## Density, minimum optical phonon frequency and maximum zone-centre phonon frequency without LO shift across crystals of space group C2/m

Table entries give the density, minimum optical phonon frequency and maximum zone-centre phonon frequency without LO shift for 11 crystals of space group C2/m. These values come from PET-OMat-S+D3(BJ) calculations carried out in UPET.

\begin{tabular}{lrrr}
\hline
crystal & density (g/cm³) & min. optical phonon at Γ (cm⁻¹) & max. phonon at Γ, no LO shift (cm⁻¹) \\
\hline
AlSe & 3.4 & 104.74 & 458.7 \\
InTe & 6.6 & 44.21 & 179.5 \\
AlGaInN3 & 6.9 & 108.72 & 662.4 \\
Sb2TeSeS & 5.8 & 43.00 & 214.8 \\
InS & 5.4 & 44.73 & 286.8 \\
MgCdI4 & 5.1 & 45.35 & 230.9 \\
Sc6Te7Se2 & 5.3 & 57.51 & 263.2 \\
Lu2Si2O7 & 6.3 & 91.76 & 1093.1 \\
Sb2Te2Se & 6.6 & 29.84 & 177.2 \\
Hf2Se3S & 7.3 & 46.40 & 294.1 \\
AgNbO3 & 5.1 & -79.54 & 717.6 \\
\hline
\end{tabular}

The density ranges from 3.4 g/cm³ for AlSe to 7.3 g/cm³ for Hf2Se3S. No clear trend connects the maximum zone-centre phonon frequency without LO shift with the density here.

Negative entries in the phonon table are to be read as imaginary frequencies. An imaginary frequency means that the structure cannot remain stable in this form.